**Density of states near the Fermi level and maximum atomic spin moment in crystals of space group Fm-3m, calculated values**

Each row gives one of 16 crystals of space group Fm-3m, with the density of states near the Fermi level and maximum atomic spin moment calculated with PBEsol in Quantum ESPRESSO 7.5.

| crystal | DOS within 0.2 eV of the Fermi level (states/eV per atom) | max. spin moment of an atom (μB) |
|---|---|---|
| ZnRePb2O6 | 0.39 | 0.00 |
| Ba2NiMoSe6 | 0.85 | 0.48 |
| Cs2IrCl6 | 0.73 | 0.51 |
| Mg2FeBr6 | 0.50 | 0.56 |
| La2VCuS6 | 0.55 | 0.65 |
| ZrRuPb2O6 | 0.29 | 1.04 |
| K2MoCl6 | 0.55 | 1.27 |
| Co3Pd | 1.10 | 1.95 |
| Co7W | 0.92 | 2.02 |
| Fe3Sn | 0.83 | 2.63 |
| Fe3Ni | 1.11 | 2.69 |
| Sr2CrFeSe6 | 0.92 | 2.79 |
| FeNi6Pt | 1.12 | 2.99 |
| MnFeNi6 | 0.75 | 3.10 |
| MnNi6Pt | 1.14 | 3.37 |
| MnFePt6 | 0.86 | 3.71 |

A larger maximum atomic spin moment mostly goes with a higher density of states near the Fermi level. MnFeNi6 runs against this: its maximum atomic spin moment is larger than that of Co3Pd (3.10 μB against 1.95 μB), yet its density of states near the Fermi level is lower (0.75 states/eV per atom against 1.10 states/eV per atom).